**Results for gallium-doped crystals: distance to the site's neighbours and change in volume per atom**

Listed are 10 gallium-doped crystals with their distance to the site's neighbours and change in volume per atom, each calculated with PBEsol in GPAW 26.7.0.

```
crystal       crystal structure                      defect  mean distance to neighbours (Å)  change in volume (%)
GeSn                       R-3m  Ga-doped, cell of 28 atoms                             2.53                  -1.6
Mg2Ge              antifluorite  Ga-doped, cell of 24 atoms                             2.72                  -0.6
Ge3C                       P3m1  Ga-doped, cell of 36 atoms                             2.37                  -0.5
Mg2Cd4Te3Se3               P3m1  Ga-doped, cell of 36 atoms                             2.63                  -0.1
Al7Co                      P2/m  Ga-doped, cell of 32 atoms                             2.85                   0.1
Cu2HgSiTe4                I-42m  Ga-doped, cell of 32 atoms                             2.62                   0.4
Si11Ge3                     R3m  Ga-doped, cell of 42 atoms                             2.40                   0.4
Si5Ge7                     P3m1  Ga-doped, cell of 36 atoms                             2.43                   0.4
SiGe3                      P3m1  Ga-doped, cell of 32 atoms                             2.43                   0.4
YCu                   CsCl type  Ga-doped, cell of 32 atoms                             3.01                   0.6
```

The distance to the site's neighbours ranges from 2.37 Å for Ga-doped Ge3C to 3.01 Å for Ga-doped YCu. The distance to the site's neighbours does not follow the change in volume per atom in any clear way here. The mean distance to the site's neighbours is 2.48 Å for the 6 crystals that contain germanium and 2.78 Å for all others.